The table below collects the volume per atom and density for 13 crystals of space group P4/mmm, computed with PET-OMat-S in UPET 0.3.1. The mean atomic mass column isn't a calculated result, since it simply follows from the formula.

| crystal | volume per atom (Å³) | mean atomic mass (u) | density (g/cm³) |
|---|---|---|---|
| TaW3 | 16.6 | 183.12 | 18.3 |
| FeCuPt2 | 14.0 | 127.39 | 15.1 |
| Ta2SiC | 14.1 | 100.50 | 11.8 |
| WMoGe4 | 15.4 | 95.05 | 10.2 |
| Fe6PdPt | 13.0 | 79.57 | 10.2 |
| Co4Ni5Mo3 | 11.7 | 68.09 | 9.6 |
| Fe5Co4Pd | 12.0 | 62.14 | 8.6 |
| BiSb | 32.8 | 165.37 | 8.4 |
| BaFe2SnO6 | 12.3 | 46.37 | 6.2 |
| Sr2HfTiO6 | 13.3 | 49.76 | 6.2 |
| Ba2MnNiO6 | 13.2 | 48.43 | 6.1 |
| NaEuZn2 | 25.4 | 76.43 | 5.0 |
| RbPbI2Br | 48.7 | 125.27 | 4.3 |

Nothing in the table has a volume per atom above that of RbPbI2Br, 48.7 Å³, or below that of Co4Ni5Mo3, 11.7 Å³. As a rough rule in this table, a higher mean atomic mass goes along with a larger volume per atom, with some exceptions. Not every pair fits. With 127.39 u, FeCuPt2 has a higher mean atomic mass than NaEuZn2 (76.43 u), and still its volume per atom of 14.0 Å³ is smaller than that of NaEuZn2, 25.4 Å³. In mean atomic mass, FeCuPt2 and RbPbI2Br are almost level, 127.39 u against 125.27 u. In volume per atom they are clearly apart, 14.0 Å³ against 48.7 Å³.